For 15 tin vacancies in crystals that contain oxygen, the outward shift of the neighbours and maximum shift of a host atom were calculated with PBEsol, using VASP 6.6.1. The results are given in the following table.

| crystal | crystal structure | defect | mean outward shift of neighbours (Å) | max. shift of a host atom (Å) |
|---|---|---|---|---|
| K2SnO3 | Pnma | Sn vacancy, cell of 23 atoms | 0.524 | 1.7 |
| ZnCdSnO4 | Pmma | Sn vacancy, cell of 27 atoms | 0.370 | 0.5 |
| HfSnO4 | Cmmm | Sn vacancy, −0.75% biaxial strain in the (001) plane, cell of 23 atoms | 0.291 | 0.9 |
| NaSn2BiO6 | R3 | Sn vacancy (site 1 of 2), cell of 29 atoms | 0.286 | 0.5 |
| SnO | – | Sn vacancy, sheet, cell of 35 atoms | 0.275 | 0.3 |
| Mg2TiSnO6 | R3 | Sn vacancy, cell of 39 atoms | 0.212 | 0.3 |
| ZnSnO3 | R32 | Sn vacancy, cell of 39 atoms | 0.163 | 0.3 |
| VSnO4 | Cmmm | Sn vacancy, cell of 23 atoms | 0.141 | 0.4 |
| Sn3PbO8 | Cmmm | Sn vacancy (site 1 of 2), cell of 23 atoms | 0.085 | 0.1 |
| SnO2 | P4_2/mnm | Sn vacancy, cell of 23 atoms | 0.082 | 0.1 |
| CdSnO3 | C2/m | Sn vacancy, cell of 29 atoms | 0.071 | 0.6 |
| SnSiO4 | Cmmm | Sn vacancy, +2% biaxial strain in the (001) plane, cell of 23 atoms | 0.068 | 0.2 |
| SiSn3O8 | Immm | Sn vacancy (site 2 of 2), cell of 35 atoms | 0.058 | 0.2 |
| Ca3SnO | Pm-3m | Sn vacancy, cell of 34 atoms | 0.053 | 0.1 |
| GeSn3O8 | Pmmm | Sn vacancy (site 3 of 3), cell of 23 atoms | 0.024 | 0.1 |

The outward shift of the neighbours ranges from 0.024 Å for the Sn vacancy in GeSn3O8 to 0.524 Å for the Sn vacancy in K2SnO3. A larger outward shift of the neighbours mostly goes together with a larger maximum shift of a host atom in this table. An exception is found in the Sn vacancy in SnO and the Sn vacancy in CdSnO3: the outward shift of the neighbours of the Sn vacancy in SnO is larger (0.275 Å against 0.071 Å), but its maximum shift of a host atom of 0.3 Å is smaller than the 0.6 Å of the Sn vacancy in CdSnO3.